Using r2SCAN+D3(BJ) in the unnamed code, we calculate the mean nearest-neighbour distance and minimum direct gap for each of 11 crystals of two elements. The table shows the values.

| crystal | structure | mean nearest-neighbour distance (Å) | minimum direct gap (eV) |
|---|---|---|---|
| HfO2 | P4_2/nmc | 2.0587 | 5.3 |
| ZnS | R3m | 2.3213 | 2.8 |
| BaSe2 | C2/c | 2.7004 | 1.1 |
| Sb2S3 | C2/m | 2.4803 | 1.4 |
| InTe | P6_3/mmc | 2.8129 | 0.8 |
| CF4 | C2/c | 1.3239 | 10.5 |
| SiS2 | Ibam | 2.1306 | 3.5 |
| GeF4 | C2/c | 1.6909 | 6.6 |
| CO2 | rutile | 1.1600 | 7.7 |
| Y2O3 | P-3m1 | 2.2644 | 5.3 |
| SiSn | wurtzite | 2.5903 | 0.5 |

In most cases, a larger mean nearest-neighbour distance goes with a smaller minimum direct gap. BaSe2 and SiSn go against this tendency: BaSe2 has the larger mean nearest-neighbour distance (2.7004 Å against 2.5903 Å), yet its minimum direct gap is larger, 1.1 eV against 0.5 eV.